### Band gaps: crystals that contain arsenic

This table holds calculated band gaps for 9 crystals that contain arsenic. The method is PBE, and the program is Quantum ESPRESSO. Unlike the other columns, the mean atomic mass is taken from the formula alone.

```json
[
  {"crystal": "Ga3InSb3As", "structure": "R3m", "band gap (eV)": 0.000, "mean atomic mass (u)": 95.52},
  {"crystal": "Ga4In4Sb3As3P2", "structure": "C2", "band gap (eV)": 0.000, "mean atomic mass (u)": 86.89},
  {"crystal": "GaIn4AsP4", "structure": "Imm2", "band gap (eV)": 0.260, "mean atomic mass (u)": 72.78},
  {"crystal": "GaIn5As2N4", "structure": "Cm", "band gap (eV)": 0.000, "mean atomic mass (u)": 70.81},
  {"crystal": "Ga3In2AsP4", "structure": "Imm2", "band gap (eV)": 0.635, "mean atomic mass (u)": 63.76},
  {"crystal": "Ga4As2PN", "structure": "Pm", "band gap (eV)": 0.000, "mean atomic mass (u)": 59.21},
  {"crystal": "Al6Sb2AsP3", "structure": "C2", "band gap (eV)": 0.830, "mean atomic mass (u)": 47.77},
  {"crystal": "Al2AsP", "structure": "Pmc2_1", "band gap (eV)": 1.662, "mean atomic mass (u)": 39.96},
  {"crystal": "SbAsO5", "structure": "C2/c", "band gap (eV)": 1.928, "mean atomic mass (u)": 39.53}
]
```

Crystals with a larger band gap mostly have a lower mean atomic mass. Compare GaIn4AsP4 and Ga4As2PN. The band gap of GaIn4AsP4 is larger, 0.260 eV against 0.000 eV, but its mean atomic mass is higher: 72.78 u against 59.21 u. If we group by whether the crystals contain gallium, the 6 that do average 0.149 eV in band gap, and the others 1.473 eV.

With PBE, calculated band gaps usually come out smaller than measured.